**Tabulated change in volume per atom, distance to the site's neighbours and substitution energy for tin-doped crystals**

For 12 tin-doped crystals, the change in volume per atom, distance to the site's neighbours and substitution energy were computed with the unnamed code using r2SCAN. The values are collected in the table below.

| crystal | crystal structure | defect | change in volume (%) | mean distance to neighbours (Å) | substitution energy (eV) |
|---|---|---|---|---|---|
| PbO2 | Pnma | Sn-doped, cell of 24 atoms | -1.61 | 2.169 | -2.252 |
| Cu3AsS4 | I-42m | Sn-doped, cell of 32 atoms | 1.55 | 2.413 | -1.140 |
| Mg2Si | antifluorite | Sn-doped, cell of 48 atoms | 1.29 | 2.849 | 0.013 |
| Ga6Sb3As2P | Cm | Sn-doped, cell of 24 atoms | -0.41 | 2.597 | 0.725 |
| Ta2GaC | P6_3/mmc | Sn-doped, cell of 32 atoms | 1.27 | 2.994 | 0.851 |
| Al3Pt2 | P-3m1 | Sn-doped, cell of 45 atoms | 1.04 | 2.886 | 1.466 |
| GaAlAs2 | P3m1 | Sn-doped, cell of 48 atoms | 1.60 | 2.628 | 1.637 |
| La2ScInO6 | P2_1/c | Sn-doped, cell of 40 atoms | 0.86 | 2.164 | 2.036 |
| AlB2 | P6/mmm | Sn-doped, cell of 24 atoms | 6.28 | 2.531 | 3.860 |
| NbN | WC type | Sn-doped, cell of 36 atoms | 1.12 | 2.366 | 5.428 |
| WSi2 | I4/mmm | Sn-doped, cell of 48 atoms | 2.02 | 2.750 | 7.168 |
| B | R-3m | Sn-doped, cell of 48 atoms | 5.36 | 2.147 | 7.873 |

Within this set, Sn-doped Ta2GaC shows the largest distance to the site's neighbours and Sn-doped B the smallest. The substitution energy gives little indication of the distance to the site's neighbours here. Of the crystals listed, 3 contain gallium. Their mean distance to the site's neighbours is 2.740 Å, against 2.475 Å for the remainder. Each defect is taken as neutral, and its energy is stated for atoms exchanged with the pure elements.